### Table of bulk modulus, transverse speed of sound and Young's modulus for crystals of four elements

For 12 crystals of four elements, the bulk modulus, transverse speed of sound and Young's modulus were calculated with MACE-MPA-0 in MACE and are given in the table.

| crystal | structure | bulk modulus (GPa) | transverse speed of sound (km/s) | Young's modulus (GPa) |
|---|---|---|---|---|
| Al6GaInN8 | C2/m | 240 | 5.484 | 382 |
| Fe3CoNi5Pd3 | Pmm2 | 185 | 3.076 | 228 |
| BaCaRu2O6 | Fm-3m | 168 | 3.025 | 152 |
| Hf2CoNi3Si4 | C222 | 167 | 3.086 | 211 |
| Mn2ZnNi4Ge | C2/m | 162 | 2.628 | 153 |
| Ti2CoAuGe2 | Pmn2_1 | 160 | 2.635 | 165 |
| LuYTa2O8 | C2 | 158 | 2.898 | 185 |
| B3SbAsP | Imm2 | 155 | 3.560 | 166 |
| LaCr2BO6 | R32 | 150 | 3.075 | 134 |
| ZnCdSn2Sb4 | Ama2 | 39 | 1.366 | 28 |
| KMg2InS4 | I-42m | 34 | 2.076 | 31 |
| Al4Te2SeS | Pm | 31 | 2.105 | 39 |

The tendency is clear but not strict: a higher Young's modulus usually means a higher bulk modulus. LuYTa2O8 goes against this: its Young's modulus is higher than that of BaCaRu2O6 (185 GPa against 152 GPa), yet its bulk modulus is lower (158 GPa against 168 GPa). Of all entries, Al6GaInN8 has the highest bulk modulus, at 240 GPa, and Al4Te2SeS the lowest, at 31 GPa.

Some of these crystals exist only on paper. Calculations of this kind cannot tell which ones can be made.